Calculated values only: elastic constant C12, elastic constant C11, elastic constant C13 and Young's modulus of 9 crystals of space group P-3m1, obtained with SIESTA at the vdW-DF-C09 level.

| crystal | C12 (GPa) | C11 (GPa) | C13 (GPa) | Young's modulus (GPa) |
|---|---|---|---|---|
| Ag2PbS2 | 63.7 | 99.80 | 58 | 56.6 |
| Sc2Zn2S5 | 43.8 | 147.76 | 27 | 89.0 |
| NiH2O2 | 84.5 | 189.92 | 46 | 125.2 |
| HfSeS | 25.5 | 134.04 | 12 | 72.4 |
| NiRuBi2 | 90.7 | 149.18 | 92 | 114.1 |
| CdH2O2 | 67.3 | 126.66 | 34 | 72.6 |
| ZnNiBi2 | 64.0 | 124.38 | 55 | 88.8 |
| PtSeS | 66.6 | 199.22 | 41 | 97.3 |
| ZrSnSe4 | 28.7 | 115.27 | 18 | 62.9 |

At 125.2 GPa, the Young's modulus of NiH2O2 is the highest in the set, while Ag2PbS2 sits at the bottom with 56.6 GPa. The Young's modulus mostly follows the elastic constant C11: the higher the one, the higher the other, with some exceptions. Compare HfSeS with ZnNiBi2. The elastic constant C11 of HfSeS is 134.04 GPa, that of ZnNiBi2 124.38 GPa, and yet the Young's modulus of HfSeS (72.4 GPa) is lower than that of ZnNiBi2 (88.8 GPa). Mean Young's modulus: 109.4 GPa for the 3 crystals that contain nickel, 75.1 GPa for all others.